Films that contain oxygen compared by electron affinity, ionisation energy and band gap

This covers 9 films that contain oxygen. The electron affinity, ionisation energy and band gap in the table were all obtained from PBE+D3 calculations in Quantum ESPRESSO 7.5. For the geometries, I used structures that had already been relaxed with PBE, a different method.

| crystal | crystal structure | film | electron affinity (eV) | ionisation energy (eV) | band gap (eV) |
|---|---|---|---|---|---|
| Lu2O3(0001) | P-3m1 | 17.3 Å | 2.63 | 6.59 | 3.960 |
| SiO2(0001) | P3_221 | 14.7 Å | 4.74 | 8.39 | 3.647 |
| NaBiO2(001) | C2/c | 9.6 Å | 2.62 | 4.54 | 1.928 |
| SiGeO4(010) | Cmmm | 9.3 Å | 5.69 | 7.53 | 1.842 |
| Cd2As2O7(110) | C2/m | 16.7 Å | 5.46 | 7.24 | 1.787 |
| MgZn2O3(010) | Imm2 | 19.6 Å | 4.58 | 6.11 | 1.527 |
| ZnO(10-10) | wurtzite | 5.7 Å | 4.53 | 5.86 | 1.335 |
| MgZnO2(10-10) | R-3m | 5.3 Å | 3.78 | 4.86 | 1.080 |
| GeO2(001) | P4_2/mnm | 7.3 Å | 6.57 | 7.07 | 0.498 |

Of all the crystals listed, GeO2(001) has the largest electron affinity and NaBiO2(001) the smallest electron affinity: 6.57 eV and 2.62 eV, respectively. Going up in ionisation energy, the electron affinity mostly goes up as well: a higher ionisation energy tends to come with a larger electron affinity. A case that breaks the pattern is SiO2(0001). Its ionisation energy is higher than that of GeO2(001) (8.39 eV vs. 7.07 eV), and still its electron affinity is smaller, 4.74 eV against 6.57 eV for GeO2(001).